# Computed change in volume per atom and distance to the site's neighbours of point defects in crystals that contain molybdenum

We calculated change in volume per atom and distance to the site's neighbours for 7 point defects in crystals that contain molybdenum. The runs used r2SCAN+rVV10 in VASP 6.6.1. Results are in the table.

| crystal | crystal structure | defect | change in volume (%) | mean distance to neighbours (Å) |
|---|---|---|---|---|
| WMo3S8 | Pmm2 | Sb-doped, cell of 24 atoms | 2.95 | 2.7740 |
| WMoTeSe3 | P3m1 | Bi-doped, cell of 36 atoms | 3.45 | 2.8339 |
| WMoTe2Se2 | Pm | 25% I | 6.20 | 2.8657 |
| TaReMo2S8 | Imm2 | 12.5% Sb | 4.98 | 2.7818 |
| Mo2TeSe3 | Imm2 | 25% Bi | 9.43 | 2.8326 |
| W2Mo2Se7S | P3m1 | Fe-doped, cell of 36 atoms | -0.09 | 2.5139 |
| MoB2 | P6_3/mmc | 12.5% C | -0.85 | 1.7020 |

Sorting by distance to the site's neighbours roughly sorts by change in volume per atom too. A larger distance to the site's neighbours mostly means a larger change in volume per atom. Compare Bi-doped WMoTeSe3 and TaReMo2S8 with 12.5% Sb. Distance to the site's neighbours: 2.8339 Å and 2.7818 Å. Change in volume per atom: 3.45 % and 4.98 %. So Bi-doped WMoTeSe3 has the larger distance to the site's neighbours but the smaller change in volume per atom.